# Overview of electron affinity, ionisation energy and minimum direct gap in sheets that contain sulfur

The table below lists the electron affinity, ionisation energy and minimum direct gap of 10 sheets that contain sulfur, all calculated with r2SCAN+rVV10 in VASP. Structure relaxation was done in an earlier step, using r2SCAN+D3(BJ).

| crystal | form | electron affinity (eV) | ionisation energy (eV) | minimum direct gap (eV) |
|---|---|---|---|---|
| HfSnS4 | 2 layers | 6.298 | 6.9 | 1.37 |
| Zr2HfSnS8 | 2 layers | 5.610 | 6.8 | 1.56 |
| ZrHfS4 | 3 layers | 5.285 | 6.7 | 1.45 |
| Zr3Se2S4 | single layer | 5.225 | 6.5 | 1.78 |
| Pt2SnS6 | 2 layers | 4.868 | 6.4 | 1.76 |
| GaS | 3 layers | 3.696 | 6.0 | 2.41 |
| Cu2WS4 | 2 layers | 4.162 | 5.9 | 2.12 |
| Sb2S3 | 3 layers | 4.122 | 5.6 | 1.67 |
| SrBiS2F | 2 layers | 4.420 | 5.3 | 0.91 |
| Bi2S2O | single layer | 3.969 | 5.1 | 1.14 |

Among the crystals in the table, HfSnS4 has the highest ionisation energy at 6.9 eV, and Bi2S2O has the lowest at 5.1 eV. On the whole, electron affinity and ionisation energy rise together here: a larger electron affinity usually comes with a higher ionisation energy.

An example that goes the other way: the electron affinity of SrBiS2F (4.420 eV) is larger than that of GaS (3.696 eV), and still SrBiS2F has a lower ionisation energy, 5.3 eV compared with 6.0 eV. Grouping the rows helps here: the crystals that contain hafnium, 3 in all, have a mean ionisation energy of 6.8 eV, and the others have a mean of 5.8 eV.